### Results for crystals of space group P2: effective electron mass and minimum direct gap

This table collects the effective electron mass and minimum direct gap of 9 crystals of space group P2. The values come from LDA calculations carried out in GPAW. Relaxation of the structures was done separately, with PBE, before the present calculations. The column of mean atomic mass derives from composition alone.

```
crystal	electron mass (mₑ)	minimum direct gap (eV)	mean atomic mass (u)
SiGe2SnO8	0.23	1.8	35
ZrHf2TiO8	0.89	2.9	52
Hf2SiSnO8	1.53	3.6	53
HfTa2ZnO8	1.41	3.6	61
WSiGeS6	0.61	0.3	53
ZrSiGeS6	0.99	1.3	43
SnSiO4	0.52	2.5	35
SiGe2PbO8	0.17	0.8	42
Hf2SiPbO8	0.66	2.0	60
```

Crystals with a larger effective electron mass tend to have a larger minimum direct gap as well. Compare ZrSiGeS6 and SnSiO4. The effective electron mass is larger for ZrSiGeS6 (0.99 mₑ) than for SnSiO4 (0.52 mₑ), while the minimum direct gap is smaller for ZrSiGeS6 (1.3 eV) than for SnSiO4 (2.5 eV). Likewise, the effective electron mass of WSiGeS6 is larger than that of SiGe2SnO8 (0.61 mₑ against 0.23 mₑ), but its minimum direct gap, at 0.3 eV, is smaller than that of SiGe2SnO8 (1.8 eV). Dividing the table by whether the crystals contain germanium gives 4 crystals with a mean minimum direct gap of 1.1 eV and a remainder with a mean of 2.9 eV.